## Calculated values: mean nearest-neighbour distance and surface energy of films with (100) faces

The following 14 films with (100) faces are shown with mean nearest-neighbour distance and surface energy. The calculations used PET-OMat-S and were run in UPET.

```
crystal          crystal structure    film  mean nearest-neighbour distance (Å)  surface energy (J/m²)
PdSe2(100)                    Pa-3   6.2 Å                                2.474                   0.19
Zn4CdTe4Se(100)               Imm2   6.4 Å                                2.581                   0.25
Zn5TeS4(100)                 I-4m2   7.8 Å                                2.340                   0.31
CuSbS2(100)                   Pnma   9.2 Å                                2.354                   0.33
In2AsP(100)                 Pmn2_1   4.3 Å                                2.553                   0.41
In3SbP2(100)                 I-4m2   8.6 Å                                2.617                   0.44
Ga2AsP(100)                  P-4m2  13.7 Å                                2.411                   0.62
NbVO4(100)                   I-4m2   7.8 Å                                1.936                   0.65
LaNi2Ge2(100)               I4/mmm   4.2 Å                                2.425                   1.10
ZrHfAl6(100)                  I4mm   8.0 Å                                2.824                   1.60
MoSiGe(100)                   I4mm   6.6 Å                                2.578                   2.11
Hf2SiC(100)                 Pmn2_1   6.4 Å                                2.224                   2.12
FeNi(100)                     Pmmn   5.0 Å                                2.398                   2.38
Rh5Ru(100)                    C2/m  11.3 Å                                2.645                   2.40
```

The mean nearest-neighbour distance and the surface energy show no clear relation here.